## Summary of band gaps across crystals that contain titanium

For 10 crystals that contain titanium, the table lists band gaps. These are calculated values, obtained with r2SCANh in VASP 6.6.1. The structures had already been relaxed with PBE before any of these calculations. Unlike the other values, the mean atomic mass does not depend on the calculations, only on the formula.

\begin{tabular}{lrrr}
\hline
crystal & structure & mean atomic mass (u) & band gap (eV) \\
\hline
Ti2CdGeO6 & R3 & 37.7 & 2.278 \\
Li2TiCu2S4 & I-42m & 35.2 & 2.365 \\
TiSnPb2O6 & P4/mmm & 67.7 & 2.904 \\
TiSiO4 & P-42\_1m & 23.3 & 2.950 \\
La2TiPbO6 & R-3 & 62.9 & 3.197 \\
Sr2HfTiO6 & Fm-3m & 49.8 & 3.748 \\
TiO2 & Pbcn & 26.6 & 3.831 \\
Sr2ZrTiO6 & I4/m & 41.0 & 3.882 \\
Sr2TiSnO6 & Fm-3m & 43.8 & 4.346 \\
Mg2TiGeO6 & R3 & 26.5 & 4.517 \\
\hline
\end{tabular}

Of all the crystals here, Mg2TiGeO6 has the largest band gap (4.517 eV) and Ti2CdGeO6 the smallest (2.278 eV). I can't see any clear relation between band gap and mean atomic mass in this table. Although TiSnPb2O6 and TiSiO4 share nearly the same band gap, 2.904 eV against 2.950 eV, the mean atomic mass of TiSnPb2O6 is 67.7 u and that of TiSiO4 is 23.3 u, a clear difference.